### Calculated values of electron affinity, band gap and ionisation energy for films with (0001) faces

The following table collects the calculated electron affinity, band gap and ionisation energy of 8 films with (0001) faces. The calculations were carried out in VASP at the revTPSS level. The geometries on which these values rest were obtained by relaxation with PBEsol.

<table>
<tr><th>crystal</th><th>crystal structure</th><th>film</th><th>electron affinity (eV)</th><th>band gap (eV)</th><th>ionisation energy (eV)</th></tr>
<tr><td>Na3Sb(0001)</td><td>P6_3/mmc</td><td>14.2 Å</td><td>2.027</td><td>0.744</td><td>2.8</td></tr>
<tr><td>MgSnO3(0001)</td><td>R-3</td><td>18.8 Å</td><td>3.146</td><td>2.995</td><td>6.1</td></tr>
<tr><td>SrCd2As2(0001)</td><td>P-3m1</td><td>22.0 Å</td><td>3.649</td><td>0.398</td><td>4.0</td></tr>
<tr><td>Si15Sb2N18(0001)</td><td>–</td><td>7 Å, Sb at the surface</td><td>3.658</td><td>1.611</td><td>5.3</td></tr>
<tr><td>Si3N4(0001)</td><td>–</td><td>7 Å, N at the surface</td><td>3.717</td><td>2.070</td><td>5.8</td></tr>
<tr><td>Si5Se2O8(0001)</td><td>–</td><td>9 Å, Se at the surface</td><td>3.912</td><td>2.681</td><td>6.6</td></tr>
<tr><td>SiO2(0001)</td><td>–</td><td>9 Å, O at the surface</td><td>4.450</td><td>3.969</td><td>8.4</td></tr>
<tr><td>GeO2(0001)</td><td>P3_121</td><td>9.5 Å</td><td>4.462</td><td>3.811</td><td>8.3</td></tr>
</table>

The band gap ranges from 0.398 eV for SrCd2As2(0001) to 3.969 eV for SiO2(0001). The band gap and the ionisation energy tend to rise together across the table. Of Na3Sb(0001) and SrCd2As2(0001), it is Na3Sb(0001) that has the larger band gap (0.744 eV, against 0.398 eV for SrCd2As2(0001)). Its ionisation energy, however, is lower: 2.8 eV against 4.0 eV. Averaged over the 4 crystals that contain oxygen, the band gap is 3.364 eV, compared with 1.206 eV for the others.